This table holds 10 selenium vacancies. The maximum shift of a host atom and defect formation energy shown for each were calculated with PBE+D3(BJ) in VASP 6.6.1.

| crystal | crystal structure | defect | max. shift of a host atom (Å) | defect formation energy (eV) |
|---|---|---|---|---|
| HfSnSe3S | P3m1 | Se vacancy (site 3 of 3), cell of 23 atoms | 0.1 | 3.74 |
| ZrSnSeS3 | P3m1 | Se vacancy, cell of 23 atoms | 0.1 | 3.41 |
| NbWSe2S2 | P3m1 | Se vacancy (next to 3 W), cell of 23 atoms | 0.1 | 3.38 |
| WSe2 | P6_3/mmc | Se vacancy, +0.8% biaxial strain in the (0001) plane, cell of 23 atoms | 0.1 | 3.34 |
| W2Se3S | P3m1 | Se vacancy (site 1 of 3), cell of 23 atoms | 0.1 | 3.04 |
| MoSeS | Cm | Se vacancy (site 2 of 3), cell of 26 atoms | 0.1 | 2.84 |
| TaWSe2S2 | P-6m2 | Se vacancy, cell of 23 atoms | 0.1 | 2.53 |
| GaIn3TeSe3 | P3m1 | Se vacancy (site 3 of 3), cell of 31 atoms | 0.3 | 2.35 |
| Bi2Sb2Te3Se3 | R3m | Se vacancy (site 2 of 3), cell of 29 atoms | 0.3 | 2.07 |
| ZrSe3 | P2_1/m | Se vacancy (site 2 of 3), cell of 31 atoms | 1.1 | -0.68 |

Of all entries, the Se vacancy in HfSnSe3S has the highest defect formation energy, at 3.74 eV, and the Se vacancy in ZrSe3 the lowest, at -0.68 eV. Crystals with a higher defect formation energy mostly have a smaller maximum shift of a host atom.

For the defect energies, the defects are neutral and any atom added or removed is exchanged with its pure element.